The table lists the maximum zone-centre phonon frequency without LO shift, volume per atom and density of states near the Fermi level of 8 crystals of space group P2/m, calculated with PBEsol in VASP.

```
crystal,"max. phonon at Γ, no LO shift (cm⁻¹)",volume per atom (Å³),DOS within 0.2 eV of the Fermi level (states/eV per atom)
NaZnO4,1044,10.696,0.74
Al2CoCu,420,12.488,0.55
Al2CuRh,382,13.488,0.34
PtSnS4,372,19.857,0.11
ZrVMo2,270,15.986,1.13
HfVMo2,264,15.872,1.11
PtSnSe4,212,23.750,0.37
PtSnTe4,172,26.949,0.38
```

Among these crystals, the maximum zone-centre phonon frequency without LO shift is highest for NaZnO4 (1044 cm⁻¹) and lowest for PtSnTe4 (172 cm⁻¹). As a tendency, the volume per atom and the maximum zone-centre phonon frequency without LO shift move in opposite directions. The tendency does not hold for PtSnS4 and HfVMo2. Although PtSnS4 has a larger volume per atom, 19.857 Å³ against 15.872 Å³, its maximum zone-centre phonon frequency without LO shift of 372 cm⁻¹ is higher than the 264 cm⁻¹ of HfVMo2. The maximum zone-centre phonon frequency without LO shift drops steadily along PtSnS4 372 cm⁻¹, PtSnSe4 212 cm⁻¹, PtSnTe4 172 cm⁻¹, where one element moves down its group.